## Calculated elastic constant C13, longitudinal speed of sound, elastic constant C44 and maximum zone-centre phonon frequency without LO shift for a set of crystals that contain oxygen

The elastic constant C13, longitudinal speed of sound, elastic constant C44 and maximum zone-centre phonon frequency without LO shift of 14 crystals that contain oxygen were determined by SevenNet-l3i5 calculations in SevenNet and are presented below.

| crystal | structure | C13 (GPa) | longitudinal speed of sound (km/s) | C44 (GPa) | max. phonon at Γ, no LO shift (cm⁻¹) |
|---|---|---|---|---|---|
| Ba5Se4O | I4/mmm | 16.4 | 3.5 | 12.8 | 252 |
| TiAlBi2O6 | R3 | 61.5 | 4.4 | 42.8 | 661 |
| LaTaSe2O2 | R-3m | 89.7 | 4.6 | 40.8 | 620 |
| ScAuO2 | R-3m | 114.4 | 4.7 | 18.8 | 596 |
| GaInFeO4 | R3m | 102.0 | 5.6 | 35.6 | 576 |
| Ga2InBiO6 | P-3m1 | 130.5 | 5.7 | 83.2 | 624 |
| CaSn2PbO6 | P4/mmm | 80.9 | 6.0 | 65.0 | 746 |
| YGa2InO6 | R3 | 105.6 | 6.4 | 60.3 | 606 |
| HfGeO4 | I4_1md | 147.2 | 6.5 | 106.8 | 808 |
| NaYSn2O6 | P4/mmm | 89.7 | 6.7 | 59.9 | 731 |
| Y2ScAlO6 | R-3 | 52.8 | 6.9 | 51.5 | 688 |
| Mg4SiGeO8 | P3m1 | 60.7 | 7.4 | 64.6 | 911 |
| SrZrAl2O6 | P4/mmm | 114.0 | 8.0 | 122.6 | 873 |
| SiCO4 | I4_1md | 140.7 | 9.6 | 112.9 | 2543 |

Of all entries, SiCO4 shows the highest maximum zone-centre phonon frequency without LO shift, 2543 cm⁻¹, whereas the maximum zone-centre phonon frequency without LO shift of Ba5Se4O, 252 cm⁻¹, is the lowest. In general, the elastic constant C44 is higher where the maximum zone-centre phonon frequency without LO shift is higher, although the relation is not strict. This tendency is not without exceptions. Although TiAlBi2O6 has the higher maximum zone-centre phonon frequency without LO shift (661 cm⁻¹ against 606 cm⁻¹ for YGa2InO6), its elastic constant C44 of 42.8 GPa is lower than that of YGa2InO6, 60.3 GPa.